Below are 14 crystals that contain gallium with their minimum direct gaps. The values come from calculations with GLLB-SC, run in GPAW 26.7.0. All calculations start from structures relaxed with PBE. The mean atomic mass comes from the chemical formula, not from the calculations.

| crystal | mean atomic mass (u) | minimum direct gap (eV) |
|---|---|---|
| Ga2Te3 (Cc) | 104.4 | 1.406 |
| Al2Ga3InAs6 (C2) | 69.0 | 1.152 |
| Ga2TeS2 (I4_1md) | 66.2 | 3.515 |
| GaInP2 (P-4m2) | 61.6 | 1.554 |
| Ga2AsP (C2/m) | 61.3 | 1.108 |
| Ga2AsP (R3m) | 61.3 | 1.400 |
| GaCuS2 (I-42d) | 49.3 | 1.783 |
| GaInO3 (R-3) | 46.5 | 3.478 |
| Al2GaInP4 (P-42m) | 45.3 | 2.477 |
| GaN (rock salt) | 41.9 | 2.824 |
| YAl2GaN4 (P3m1) | 33.6 | 3.976 |
| Al2GaPN2 (P2_1) | 30.4 | 4.207 |
| Al2GaN3 (P6_3mc) | 27.6 | 4.800 |
| Al7GaN8 (Pm) | 23.2 | 5.711 |

Crystals with a higher mean atomic mass mostly have a smaller minimum direct gap. An exception is Ga2TeS2. It has a higher mean atomic mass than GaCuS2 (66.2 u and 49.3 u), yet a larger minimum direct gap (3.515 eV and 1.783 eV).